### Crystals that contain scandium: mean nearest-neighbour distance, effective hole mass and minimum direct gap

This table holds calculated mean nearest-neighbour distance, effective hole mass and minimum direct gap for 13 crystals that contain scandium. The method was PBE, and the program was VASP 6.6.1.

| crystal | structure | mean nearest-neighbour distance (Å) | hole mass (mₑ) | minimum direct gap (eV) |
|---|---|---|---|---|
| LuScO3 | P2/m | 2.1300 | 0.82 | 4.046 |
| ScZr2TaO8 | I-4 | 2.0183 | 1.79 | 3.812 |
| CaSc2ZrO6 | R32 | 2.0440 | 0.81 | 3.149 |
| Sc2Zn2O5 | P6_3/mmc | 2.0143 | 0.86 | 2.459 |
| LuScAl2O6 | P4/mmm | 1.9819 | 0.70 | 2.084 |
| CsScNb2O7 | P4/mmm | 2.0990 | 1.35 | 1.546 |
| YSc3GaN5 | R3m | 2.2619 | 0.57 | 1.252 |
| ScZn3GaO6 | R3m | 1.9999 | 0.90 | 1.149 |
| YScGaN3 | Pm | 2.1816 | 0.59 | 1.119 |
| Sc3InN4 | Cmmm | 2.2563 | 0.43 | 0.780 |
| ScTaPb2S6 | C2/m | 2.5556 | 0.49 | 0.734 |
| YScAlN3 | Pm | 2.1529 | 0.76 | 0.666 |
| YSc6InN8 | Cmmm | 2.2631 | 0.40 | 0.446 |

At the ends of the mean nearest-neighbour distance range stand LuScAl2O6, with 1.9819 Å, and ScTaPb2S6, with 2.5556 Å. Crystals with a larger effective hole mass mostly have a smaller mean nearest-neighbour distance. CsScNb2O7 and LuScAl2O6 go against this tendency. The effective hole mass of CsScNb2O7 is 1.35 mₑ and that of LuScAl2O6 is 0.70 mₑ, but the mean nearest-neighbour distance of CsScNb2O7, 2.0990 Å, is larger than that of LuScAl2O6, 1.9819 Å.